Calculated mean nearest-neighbour distance and density of crystals that contain phosphorus

Given below: mean nearest-neighbour distance and density of 10 crystals that contain phosphorus. All values were calculated with optB88-vdW, using CP2K.

```
crystal       structure  mean nearest-neighbour distance (Å)  density (g/cm³)
La4P3Te           Pm-3m                                3.092              5.4
In2AsP            F-43m                                2.622              4.9
LiMgP      half-Heusler                                2.609              1.9
SrPd2P2          I4/mmm                                2.557              6.6
GaIn2AsP2            Cm                                2.486              4.7
Li2CuP         P6_3/mmc                                2.453              3.3
AlGa3P4           P-43m                                2.383              3.6
PtP2               Pa-3                                2.280              8.8
Ga4P3N            P-43m                                2.197              4.3
Ga4AsPN2           P2_1                                2.109              5.1
```

The mean nearest-neighbour distance does not follow the density in any clear way. The highest density belongs to PtP2, at 8.8 g/cm³. The lowest belongs to LiMgP, at 1.9 g/cm³.